Using SIESTA at the LDA level, I obtained the maximum atomic spin moment and work function for 9 films that contain chromium, as tabulated below. The structures used here had been relaxed beforehand with PBE, a different method.

```
crystal         crystal structure    film  max. spin moment of an atom (μB)  work function (eV)
Li2CrO3(010)                   Cc  12.7 Å                              2.43               4.974
CrSi(11-20)              P6_3/mmc   8.3 Å                              2.55               4.902
NaCrSe2(11-20)               R-3m   3.8 Å                              3.00               4.309
CrGeTe2(100)                 Pnnm  13.6 Å                              3.81               4.601
Ti2CrN3(110)               I4/mmm   8.4 Å                              3.19               3.642
CrAgTe2(11-20)                R3m   4.1 Å                              3.43               5.037
MnCrTe2(110)               P4/mmm   8.6 Å                              4.46               4.332
CrSb(10-10)             NiAs type  13.9 Å                              3.29               4.927
NaCrSeS(11-20)                R3m   7.4 Å                              3.00               4.097
```

I find no clear relation between the work function and the maximum atomic spin moment in this set. Although the work function of Li2CrO3(010) (4.974 eV) is close to that of CrSb(10-10) (4.927 eV), their maximum atomic spin moments differ markedly, at 2.43 μB and 3.29 μB.